This entry records Fermi velocity and lattice parameter a of 7 crystals of space group P6/mmm that contain silicon. The values were calculated with PBEsol, using VASP 6.6.1.

```
crystal  mean Fermi velocity (×10⁵ m/s)  a (Å)
TaSi2                              8.94  4.362
LaSi2                              5.87  4.106
CaSi2                              6.62  4.047
NbSi2                              7.63  4.357
HfSi2                              7.49  4.033
SrSi2                              6.20  4.100
SiSb                              13.47  3.027
```

In Fermi velocity, the table spanned 5.87 ×10⁵ m/s (LaSi2) to 13.47 ×10⁵ m/s (SiSb). The lattice parameter a and the Fermi velocity did not follow each other in any clear way here.